For 11 crystals of space group P2_1/c we computed the band gaps with PBE in SIESTA, and the results are collected in the table. We did not relax the structures with the same method. They had been relaxed with PBEsol before these calculations. Unlike the other columns, the mean atomic mass needs no calculation. It follows from the formula.

| crystal | band gap (eV) | mean atomic mass (u) |
|---|---|---|
| HfS2 | 0.7 | 80.9 |
| ScNbO4 | 2.2 | 33.6 |
| NbGaO4 | 1.9 | 37.8 |
| HfTiPb2O6 | 1.4 | 73.7 |
| Pd2SiGe | 0.0 | 78.4 |
| La2ZrPbO6 | 1.1 | 67.2 |
| SrLa2ZrO6 | 2.8 | 55.3 |
| BaLa2ZrO6 | 2.5 | 60.2 |
| NbVO4 | 0.0 | 34.6 |
| VRuO4 | 0.0 | 36.0 |
| WO3 | 1.3 | 58.0 |

The mean band gap is 2.1 eV among the 3 crystals that contain lanthanum and 0.9 eV among the rest. Knowing the mean atomic mass of a crystal in this table tells you little about its band gap.